The table lists the gap between filled and empty levels and maximum shift of a host atom of 9 iodine vacancies, which I calculated with PBEsol in GPAW 26.7.0.

```
crystal     crystal structure                                     defect  gap between filled and empty levels (eV)  max. shift of a host atom (Å)
Cs2SnI5Br                I4mm  I vacancy (site 2 of 2), cell of 35 atoms                                      0.00                           0.24
Cs3I2Br                  Cmmm                I vacancy, cell of 23 atoms                                      0.00                           0.03
CsTlICl                  P4mm                I vacancy, cell of 31 atoms                                      0.00                           0.14
MgScSe2I                I-4m2                I vacancy, cell of 24 atoms                                      0.00                           0.22
SrLi4Se2I2             P4/mmm  I vacancy (8-fold site), cell of 35 atoms                                      0.02                           0.06
KICl2                  P2_1/c  I vacancy (2-fold site), cell of 31 atoms                                      0.25                           0.80
Ca2IN                    R-3m                I vacancy, cell of 27 atoms                                      0.40                           0.06
BaIF                   P4/nmm                I vacancy, cell of 23 atoms                                      0.41                           0.08
BaIBr                       –         I vacancy, sheet, cell of 35 atoms                                      0.85                           0.35
```

I find no clear link between the gap between filled and empty levels and the maximum shift of a host atom in this set. Averaged over the 3 crystals that contain caesium, the gap between filled and empty levels is 0.00 eV, against 0.32 eV for the rest.